# Calculated mean nearest-neighbour distance and density of states near the Fermi level of films that contain titanium

The following table gathers 12 films that contain titanium, together with their mean nearest-neighbour distance and density of states near the Fermi level as calculated at the PBEsol level in the unnamed code.

```
crystal             crystal structure                    film  mean nearest-neighbour distance (Å)  DOS within 0.2 eV of the Fermi level (states/eV per atom)
Ti2Co(001)                     I4/mmm                   9.5 Å                                2.501                                                        1.4
Ti3CuAu2(110)                       –  7 Å, Cu at the surface                                2.602                                                        1.1
HfTi(010)                          Cm                   7.6 Å                                2.823                                                        1.1
TiSe(11-20)                 NiAs type                   5.0 Å                                2.479                                                        1.0
Ti3Mn3Sn2(0001)                     –  8 Å, Ti at the surface                                2.527                                                        0.9
Ti3SeS2(010)                       Cm                   8.2 Å                                2.419                                                        0.8
Ti3Mo3As2N4(10-10)                  –  7 Å, As at the surface                                2.169                                                        0.7
TiTaAl4(010)                     Amm2                   5.8 Å                                2.737                                                        0.6
Ti4C3N(11-20)                    R-3m                   4.5 Å                                2.086                                                        0.5
TiN(110)                    rock salt                  17.8 Å                                2.061                                                        0.4
ZrTi3B2C2(100)                      –  9 Å, Zr at the surface                                2.016                                                        0.4
Hf3TiC4(110)                   P4/mmm                   9.1 Å                                2.200                                                        0.2
```

On the whole, the mean nearest-neighbour distance rises along with the density of states near the Fermi level: where the density of states near the Fermi level is higher, the mean nearest-neighbour distance is usually larger too. Contrary to this tendency, TiSe(11-20) has a higher density of states near the Fermi level than TiTaAl4(010) (1.0 states/eV per atom against 0.6 states/eV per atom), while its mean nearest-neighbour distance is smaller (2.479 Å against 2.737 Å). The density of states near the Fermi level is highest for Ti2Co(001), at 1.4 states/eV per atom, and lowest for Hf3TiC4(110), at 0.2 states/eV per atom.